# Effective hole mass and effective electron mass, computed for crystals that contain boron

The following table gives effective hole mass and effective electron mass for 16 crystals that contain boron, as calculated by CP2K 2026.2 at the PBE level. The mean atomic mass is not a calculated result. It follows from the chemical formula.

```
crystal    structure  hole mass (mₑ)  mean atomic mass (u)  electron mass (mₑ)
GaB2Sb2As       Imm2             0.2                  68.3                0.30
AlGaBAs3      C222_1             0.2                  55.4                0.12
Ba2HgB2O6       R-3m             1.4                  53.9                0.39
BaBIF4         F-43m             4.2                  50.1                0.41
Ga2InBN4          Pm             0.4                  40.1                0.19
YGa2BN4           Pm             1.3                  36.9                0.23
GaBP2            R3m             0.3                  35.6                0.33
SiPbB2O6         R-3             1.5                  35.3                1.40
LuScB2O6         R-3             1.5                  33.8                1.94
Nb2B2SO7          Cm             1.3                  29.3                1.61
GaB3P4         P-43m             0.2                  28.3                0.25
ScGaBN3        P-3m1             1.1                  27.9                0.99
CaSnB2O6         R-3             2.9                  27.6                0.71
B2PN            Ima2             0.3                  16.7                0.37
B4PN3             Cm             0.4                  14.5                0.44
BN          wurtzite             0.7                  12.4                0.41
```

Mean effective hole mass: 0.3 mₑ for the 4 crystals that contain phosphorus, 1.4 mₑ for the rest. A larger effective hole mass mostly goes with a larger effective electron mass. BaBIF4 departs from the tendency relative to Nb2B2SO7: effective hole mass 4.2 mₑ against 1.3 mₑ, effective electron mass 0.41 mₑ against 1.61 mₑ. Its effective electron mass is thus smaller although its effective hole mass is larger.

The data say nothing about whether the crystals can be prepared. Some of them are purely hypothetical.